**Crystals that contain titanium: minimum direct gap, formation energy and mean nearest-neighbour distance**

Calculations with PBE+D3(BJ) in VASP gave the minimum direct gap, formation energy and mean nearest-neighbour distance listed here. The table holds 16 crystals that contain titanium. These results say nothing about whether each crystal can be made. Some of them exist only on paper.

```
crystal     structure  minimum direct gap (eV)  formation energy (eV/atom)  mean nearest-neighbour distance (Å)
MgTiO3           P4mm                     3.18                     -2.7875                                1.881
TiZnO3           C2/m                     2.99                     -2.3106                                1.917
TiPbN2           P3m1                     0.47                     -0.4886                                2.015
TiCl4            P2/c                     2.42                     -1.6544                                2.256
ZrTiBr2N2        Pmm2                     1.04                     -1.6196                                2.260
ZrTiCl8            P2                     2.51                     -1.7844                                2.326
ZrTiSeS5           Pm                     0.65                     -1.2009                                2.337
TiPtS4           P2/m                     0.35                     -0.8475                                2.406
TiPbCl6            R3                     2.02                     -1.4958                                2.415
TiBr4            C2/c                     1.77                     -1.3970                                2.419
ZrHfTiS6           R3                     0.90                     -1.5730                                2.463
ZrTiSn2S8          P2                     0.28                     -0.9630                                2.474
TiSnS4           P3m1                     0.58                     -0.9273                                2.497
TiSn2Se2S4      P-3m1                     0.28                     -0.7099                                2.565
HfTiAs2Br2         Pm                     0.99                     -0.8783                                2.588
HfTiI8             P2                     1.10                     -1.1437                                2.708
```

Compare minimum direct gap and formation energy. In most cases, the crystal with the larger minimum direct gap has the lower formation energy. The tendency does not hold for HfTiI8 and ZrHfTiS6. The minimum direct gap is 1.10 eV for HfTiI8 and 0.90 eV for ZrHfTiS6. The formation energy is -1.1437 eV/atom for HfTiI8 and -1.5730 eV/atom for ZrHfTiS6, so higher for HfTiI8. Split the table in two. The 6 crystals that contain sulfur have a mean minimum direct gap of 0.51 eV. The rest have a mean of 1.85 eV.